## Minimum direct gap, density and minimum optical phonon frequency of crystals that contain cadmium

For 8 crystals that contain cadmium, the minimum direct gap, density and minimum optical phonon frequency were calculated with RPBE in SIESTA 5.4.2 and are given in the table. The mean atomic mass follows from the chemical formula alone.

| crystal | structure | minimum direct gap (eV) | mean atomic mass (u) | density (g/cm³) | min. optical phonon at Γ (cm⁻¹) |
|---|---|---|---|---|---|
| Mg2ZnCdO4 | P4mm | 1.8 | 36.30 | 5.3 | 103.3 |
| MgZnCd2O4 | Pm | 0.7 | 47.31 | 5.3 | 60.4 |
| Mg2CdSe3 | P-3m1 | 1.6 | 66.32 | 4.8 | 53.3 |
| CdPbTeSe | R3m | 0.9 | 131.55 | 7.1 | 41.7 |
| MgCd3Se2S2 | P3m1 | 1.2 | 72.95 | 4.3 | 30.9 |
| Mg2Zn3Cd2Se7 | R3m | 1.1 | 73.03 | 4.4 | 24.4 |
| CdPbTeSe | P3m1 | 1.3 | 131.55 | 5.3 | 22.0 |
| Mg2ZnCdSe4 | P4mm | 0.7 | 67.79 | 5.0 | -72.0 |

Crystals with a higher mean atomic mass tend to have a lower minimum optical phonon frequency. CdPbTeSe (R3m) has a higher mean atomic mass than Mg2ZnCdSe4, 131.55 u against 67.79 u. Its minimum optical phonon frequency is nevertheless higher, 41.7 cm⁻¹ against -72.0 cm⁻¹. The values of minimum optical phonon frequency span from 103.3 cm⁻¹ for Mg2ZnCdO4 down to -72.0 cm⁻¹ for Mg2ZnCdSe4. Imaginary phonon frequencies appear as negative entries in the table. A negative entry therefore marks the structure as unstable in this form.